**Maximum shift of a host atom and defect formation energy across germanium interstitials in crystals that contain germanium**

We report maximum shift of a host atom and defect formation energy of 10 germanium interstitials in crystals that contain germanium, all computed with PBEsol using GPAW.

<table>
<tr><th>crystal</th><th>crystal structure</th><th>defect</th><th>max. shift of a host atom (Å)</th><th>defect formation energy (eV)</th></tr>
<tr><td>GeC</td><td>P-6m2</td><td>Ge interstitial, cell of 37 atoms</td><td>2.1</td><td>6.84</td></tr>
<tr><td>Si5GeN8</td><td>Pm</td><td>Ge interstitial, cell of 29 atoms</td><td>0.2</td><td>5.22</td></tr>
<tr><td>SiGe</td><td>Pmna</td><td>Ge interstitial, −3% biaxial strain in the (001) plane, cell of 33 atoms</td><td>1.5</td><td>3.18</td></tr>
<tr><td>Si3Ge5</td><td>R3m</td><td>Ge interstitial, cell of 33 atoms</td><td>1.5</td><td>2.99</td></tr>
<tr><td>Si3Ge</td><td>R3</td><td>Ge interstitial, cell of 25 atoms</td><td>1.5</td><td>2.57</td></tr>
<tr><td>GeTe</td><td>R3m</td><td>Ge interstitial, −1.6% biaxial strain in the (0001) plane, cell of 33 atoms</td><td>0.7</td><td>2.54</td></tr>
<tr><td>Ge2SeS</td><td>Cm</td><td>Ge interstitial, cell of 37 atoms</td><td>1.0</td><td>2.19</td></tr>
<tr><td>TiPtGe</td><td>I-4m2</td><td>Ge interstitial, +0.8% biaxial strain in the (001) plane, cell of 25 atoms</td><td>2.3</td><td>1.99</td></tr>
<tr><td>Si7Ge</td><td>R3</td><td>Ge interstitial, cell of 33 atoms</td><td>1.0</td><td>1.62</td></tr>
<tr><td>Ge7C</td><td>P-3m1</td><td>Ge interstitial, cell of 49 atoms</td><td>2.0</td><td>−0.70</td></tr>
</table>

Across the table, the defect formation energy gives little indication of the maximum shift of a host atom. Among these crystals, the Ge interstitial in TiPtGe shows the largest maximum shift of a host atom and the Ge interstitial in Si5GeN8 the smallest, with 2.3 Å and 0.2 Å.